The following minimum direct gaps of 9 crystals of three elements come from calculations I ran in VASP with MS2. Before these calculations, I relaxed all structures with rev-vdW-DF2. I did not calculate the mean atomic mass. It follows from the chemical formula.

| crystal | structure | mean atomic mass (u) | minimum direct gap (eV) |
|---|---|---|---|
| PtSnSe4 | P2/c | 105 | 0.177 |
| In2AsBr | P-6m2 | 96 | 0.328 |
| GeBi4Te7 | P-3m1 | 150 | 0.473 |
| Pb2SO | P-4m2 | 116 | 0.484 |
| W4Te3Se5 | Pm | 126 | 0.981 |
| MgSnS2 | P4mm | 52 | 1.383 |
| W2SeS3 | P2/m | 90 | 1.491 |
| MgSnO2 | P4mm | 44 | 1.630 |
| AlB2N3 | Cm | 15 | 3.860 |

As a rule, a higher mean atomic mass goes with a smaller minimum direct gap here, with some exceptions. The tendency does not hold for W4Te3Se5 and In2AsBr. Although W4Te3Se5 has the higher mean atomic mass, 126 u compared with 96 u, its minimum direct gap of 0.981 eV is larger than the 0.328 eV of In2AsBr. AlB2N3 has the largest minimum direct gap in the table, at 3.860 eV, and PtSnSe4 the smallest, at 0.177 eV.